# Computed values: maximum atomic spin moment and change in volume per atom of point defects in crystals that contain titanium

Here are 17 point defects in crystals that contain titanium. For each one the table gives the maximum atomic spin moment and change in volume per atom. These are calculated values, from PBEsol runs in Quantum ESPRESSO.

```
crystal     crystal structure                      defect  max. spin moment of an atom (μB)  change in volume (%)
TiMnO3                    R3c  Fe-doped, cell of 40 atoms                              3.74                  -0.6
ZrTi2Pb3O9               Pmm2  Cu-doped, cell of 30 atoms                              0.56                  -0.6
Ti3CrN4                P4/mmm   C-doped, cell of 32 atoms                              1.91                   0.4
Li2Ti6O13                C2/m                     3.85% N                              0.43                   0.5
Ba2TiPbO6               Fm-3m   N-doped, cell of 30 atoms                              0.61                   0.7
BaTiO3                    R3m                     8.33% N                              0.53                   0.7
BaSrTi2O6                Pmm2   N-doped, cell of 30 atoms                              0.56                   1.0
ZrHfTi2O8                  Pm   N-doped, cell of 24 atoms                              0.55                   1.1
TiSiO4                  F-43m                     6.25% F                              0.45                   1.8
Sr2ZrTiO6                I4/m                     16.7% N                              0.55                   2.0
TiSiN2O                    Cc                    16.7% Cl                              0.28                   2.3
TiWCN                    P3m1                      25% Zr                              0.01                   2.9
TiSi2GeO8                Immm   P-doped, cell of 36 atoms                              0.34                   5.1
Sr3HfTi2O9              P-3m1  Bi-doped, cell of 30 atoms                              0.12                   6.1
HfTi3O8                  P2/m                    12.5% Cl                              0.26                   9.1
MgTiO3                    R-3                     8.33% P                              0.40                   9.4
SrTiO3                 I4/mcm                    16.7% Br                              0.28                  35.0
```

On the whole, a crystal with a larger maximum atomic spin moment has a smaller change in volume per atom. This is a tendency, not a law. Compare MgTiO3 with 8.33% P and TiWCN with 25% Zr. MgTiO3 with 8.33% P has the larger maximum atomic spin moment, 0.40 μB against 0.01 μB. But its change in volume per atom, 9.4 %, is larger than the 2.9 % of TiWCN with 25% Zr.